### Crystals of space group Cm that contain nitrogen: band gaps

8 crystals of space group Cm that contain nitrogen were calculated with PBE in Quantum ESPRESSO 7.5. The table gives their band gaps. The mean atomic mass is derived from the composition alone, not from the calculations.

| crystal | mean atomic mass (u) | band gap (eV) |
|---|---|---|
| Ta5WC2N4 | 97 | 0.00 |
| ZrHf2TiN4 | 69 | 0.00 |
| Al5GaIn2As6N2 | 57 | 0.00 |
| Al3InAs3N | 54 | 0.00 |
| MgGe2PbN4 | 54 | 1.29 |
| HfSi3Ge2N8 | 37 | 1.48 |
| Al4GaBN6 | 23 | 3.46 |
| Al2B2PN3 | 19 | 1.69 |

A higher mean atomic mass tends to go with a smaller band gap in this set. Al4GaBN6 and Al2B2PN3 go against this: Al4GaBN6 has the higher mean atomic mass (23 u against 19 u), yet its band gap is larger, 3.46 eV against 1.69 eV.